The work function, surface energy, net spin moment per atom and density of states near the Fermi level shown below for 6 films that contain rhodium were calculated with PBE, with every run done in Quantum ESPRESSO 7.5.

| crystal | crystal structure | film | work function (eV) | surface energy (J/m²) | net moment per atom (μB) | DOS within 0.2 eV of the Fermi level (states/eV per atom) |
|---|---|---|---|---|---|---|
| CuRh2(101) | I4/mcm | 7.3 Å | 4.546 | 1.251 | 0.0 | 1.6 |
| FeRh(110) | CsCl type | 4.3 Å | 4.704 | 1.875 | 2.2 | 0.7 |
| Al2CoRh(110) | P4/mmm | 6.2 Å | 4.790 | 1.979 | 0.1 | 0.6 |
| Ni2Rh3(100) | C2/m | 11.3 Å | 4.809 | 2.154 | 0.3 | 1.9 |
| CoRh(10-10) | R-3m | 5.3 Å | 4.624 | 2.212 | 1.4 | 1.5 |
| Co2Rh(11-20) | CdI2 type | 3.9 Å | 4.394 | 2.271 | 1.6 | 1.5 |

The work function ranges from 4.394 eV for Co2Rh(11-20) to 4.809 eV for Ni2Rh3(100). The surface energy and the work function appear to vary independently here.